**Calculated density and volume per atom for a set of crystals of space group R-3m**

For 19 crystals of space group R-3m, the density and volume per atom given below were computed with the unnamed code at the PBE level. The mean atomic mass is fixed by the chemical formula and therefore does not depend on the calculations.

| crystal | density (g/cm³) | mean atomic mass (u) | volume per atom (Å³) |
|---|---|---|---|
| LiH | 0.81 | 4 | 8.1 |
| SiB5 | 2.30 | 14 | 9.9 |
| B2P | 2.80 | 18 | 10.4 |
| Fe2Co3 | 8.42 | 58 | 11.4 |
| CaBe2O3 | 1.90 | 18 | 15.5 |
| Cd2C3 | 5.55 | 52 | 15.6 |
| InH | 6.05 | 58 | 15.9 |
| TaW4 | 18.48 | 183 | 16.5 |
| InOs | 14.56 | 153 | 17.4 |
| Na3H2 | 1.29 | 14 | 18.3 |
| Zn3Se2 | 6.06 | 71 | 19.4 |
| Cs2Mo2PbO8 | 5.02 | 61 | 20.2 |
| Nb2Br | 7.26 | 89 | 20.3 |
| NbSn | 8.62 | 106 | 20.4 |
| BaGe3F2 | 4.76 | 66 | 22.8 |
| In5O | 6.76 | 98 | 24.1 |
| YSe2 | 4.82 | 82 | 28.3 |
| MgCdTe3 | 4.81 | 104 | 35.9 |
| In3B2As | 3.29 | 74 | 37.1 |

The volume per atom ranges from 8.1 Å³ for LiH to 37.1 Å³ for In3B2As. With some exceptions, the crystals with a higher mean atomic mass also show a larger volume per atom. This tendency is not without exceptions. Although TaW4 has the higher mean atomic mass (183 u against 66 u for BaGe3F2), its volume per atom of 16.5 Å³ is smaller than that of BaGe3F2, 22.8 Å³. A comparable exception arises for InOs and In3B2As. The higher mean atomic mass belongs to InOs (153 u, compared with 74 u for In3B2As), but the volume per atom of InOs, 17.4 Å³, is smaller than that of In3B2As, 37.1 Å³. NbSn and MgCdTe3 are almost identical in mean atomic mass, with 106 u and 104 u, but differ markedly in volume per atom: 20.4 Å³ against 35.9 Å³.